**Worked example: density of states near the Fermi level, density, mean nearest-neighbour distance and formation energy of crystals that contain bismuth**

We look at 9 crystals that contain bismuth. The table gives their density of states near the Fermi level, density, mean nearest-neighbour distance and formation energy. The values were calculated in VASP 6.6.1 with r2SCAN.

```
crystal      structure  DOS within 0.2 eV of the Fermi level (states/eV per atom)  density (g/cm³)  mean nearest-neighbour distance (Å)  formation energy (eV/atom)
AlRuBi2O6          R-3                                                       0.41              9.1                               2.0248                       -1.67
BiO2          I4_1/amd                                                       0.24              7.6                               2.2191                       -1.01
InBBiAs            R3m                                                       0.04              6.9                               2.2999                        0.22
Cu3BiAs2P        P-6m2                                                       0.72              5.6                               2.4064                        0.55
CuGeBiSe           R3m                                                       0.10              6.8                               2.4950                       -0.05
CoBi         NiAs type                                                       0.76             12.1                               2.6590                        0.35
TaNb3Bi2As2         Cm                                                       0.26             10.6                               2.6770                       -0.21
PtBi2        CdI2 type                                                       0.58             12.2                               2.7712                       -0.22
PtBi2             P31m                                                       0.38             12.7                               2.7865                       -0.22
```

Crystals with a larger mean nearest-neighbour distance mostly have a higher density as well. The trend fails for Cu3BiAs2P and AlRuBi2O6. Their mean nearest-neighbour distance values are 2.4064 Å and 2.0248 Å. Their density values are 5.6 g/cm³ and 9.1 g/cm³. The density of Cu3BiAs2P is lower, although its mean nearest-neighbour distance is larger. Now group the crystals. Those that contain arsenic number 3. Their density averages 7.7 g/cm³, against 10.1 g/cm³ for the others.

A calculation like this does not show that a crystal can be made. Some of these crystals exist only on paper.